I ran SCAN calculations in VASP 6.6.1 for 10 crystals of two elements, and the table gives their mean nearest-neighbour distance and density of states near the Fermi level. The mean atomic mass in the table is not a result of the calculations. It follows from the formula of each crystal.

```json
[
  {"crystal": "LaS", "structure": "rock salt", "mean nearest-neighbour distance (Å)": 2.94, "mean atomic mass (u)": 85.5, "DOS within 0.2 eV of the Fermi level (states/eV per atom)": 0.53},
  {"crystal": "CuPt2", "structure": "I4/mmm", "mean nearest-neighbour distance (Å)": 2.63, "mean atomic mass (u)": 151.2, "DOS within 0.2 eV of the Fermi level (states/eV per atom)": 1.13},
  {"crystal": "LaO", "structure": "rock salt", "mean nearest-neighbour distance (Å)": 2.57, "mean atomic mass (u)": 77.5, "DOS within 0.2 eV of the Fermi level (states/eV per atom)": 0.48},
  {"crystal": "WMo", "structure": "Ama2", "mean nearest-neighbour distance (Å)": 2.58, "mean atomic mass (u)": 139.9, "DOS within 0.2 eV of the Fermi level (states/eV per atom)": 0.41},
  {"crystal": "YRh", "structure": "CsCl type", "mean nearest-neighbour distance (Å)": 2.95, "mean atomic mass (u)": 95.9, "DOS within 0.2 eV of the Fermi level (states/eV per atom)": 0.53},
  {"crystal": "Fe3Ge", "structure": "Cu3Au type", "mean nearest-neighbour distance (Å)": 2.58, "mean atomic mass (u)": 60.0, "DOS within 0.2 eV of the Fermi level (states/eV per atom)": 0.43},
  {"crystal": "ZrAl3", "structure": "I4/mmm", "mean nearest-neighbour distance (Å)": 2.78, "mean atomic mass (u)": 43.0, "DOS within 0.2 eV of the Fermi level (states/eV per atom)": 0.32},
  {"crystal": "Li2Au", "structure": "I4/mcm", "mean nearest-neighbour distance (Å)": 2.65, "mean atomic mass (u)": 70.3, "DOS within 0.2 eV of the Fermi level (states/eV per atom)": 0.28},
  {"crystal": "Ga3Ag2", "structure": "P-3m1", "mean nearest-neighbour distance (Å)": 2.63, "mean atomic mass (u)": 85.0, "DOS within 0.2 eV of the Fermi level (states/eV per atom)": 0.35},
  {"crystal": "AuS", "structure": "rock salt", "mean nearest-neighbour distance (Å)": 2.60, "mean atomic mass (u)": 114.5, "DOS within 0.2 eV of the Fermi level (states/eV per atom)": 0.43}
]
```

At the top of the mean nearest-neighbour distance range is YRh with 2.95 Å, and at the bottom is LaO with 2.57 Å. Knowing the density of states near the Fermi level of a crystal in this set says little about its mean nearest-neighbour distance.